**Crystals of space group C2/m that contain tellurium: lattice parameter b and mean nearest-neighbour distance**

For each of 11 crystals of space group C2/m that contain tellurium, the table gives the lattice parameter b and mean nearest-neighbour distance as calculated with r2SCAN+rVV10 in VASP 6.6.1.

| crystal | b (Å) | mean nearest-neighbour distance (Å) |
|---|---|---|
| SnBiSbTe4 | 4.3773 | 3.059 |
| Bi4AsTe4Br | 4.3143 | 3.044 |
| GeSnSb4Te8 | 4.3007 | 3.008 |
| GeBiSbTe4 | 4.2975 | 2.988 |
| Sn6Te2Se3S | 4.2923 | 2.976 |
| PtSn3Te8 | 4.1862 | 2.883 |
| Ge6Te2Se3S | 4.0251 | 2.783 |
| Sb4Te3S3 | 4.0902 | 2.761 |
| PtMoTe4 | 3.7501 | 2.710 |
| VPt2Te6 | 3.9615 | 2.700 |
| PdGeTe3 | 3.9454 | 2.608 |

Of all the entries, SnBiSbTe4 has the largest mean nearest-neighbour distance, at 3.059 Å. The smallest mean nearest-neighbour distance, 2.608 Å, is found for PdGeTe3. On the whole, the mean nearest-neighbour distance rises with the lattice parameter b. Sb4Te3S3 and Ge6Te2Se3S run against this: Sb4Te3S3 has the larger lattice parameter b (4.0902 Å against 4.0251 Å), yet its mean nearest-neighbour distance is smaller, 2.761 Å against 2.783 Å.